The table reports formation energy and volume per atom for 16 crystals that contain palladium. These values were not measured but calculated, with r2SCAN in VASP.

| crystal | formation energy (eV/atom) | volume per atom (Å³) |
|---|---|---|
| Ta2PdO6 (P4_2/mnm) | -2.41 | 12.00 |
| CoNiPdSi6 (Imm2) | -0.33 | 13.64 |
| PdRh5 (P-3m1) | 0.03 | 13.96 |
| Pd2PtIrSi4 (Pm) | -0.64 | 14.71 |
| MnPd3 (Cu3Au type) | -0.38 | 14.91 |
| Pd4PtGe (P-6m2) | -0.19 | 15.18 |
| HfPd3 (P6_3/mmc) | -0.90 | 15.75 |
| AuPd (I4/mmm) | -0.08 | 16.24 |
| HfPdGe2 (I4/mcm) | -0.43 | 16.71 |
| Cd3Ag2Au3Pd4 (P-3m1) | -0.25 | 17.11 |
| CaPdS2O (Cmcm) | -1.06 | 17.53 |
| ThPd3 (P6_3/mmc) | -0.96 | 18.56 |
| Pd3PtS4 (Fmmm) | -0.49 | 18.80 |
| Ag4Hg4Pd (I4/mmm) | 0.00 | 19.20 |
| NbPdSe (P2_13) | -0.21 | 19.25 |
| Sr2Pd3Pt (R-3m) | -0.74 | 20.19 |

A clear correlation between formation energy and volume per atom is not found in the present data. Values of the volume per atom range from 12.00 Å³ for Ta2PdO6 to 20.19 Å³ for Sr2Pd3Pt.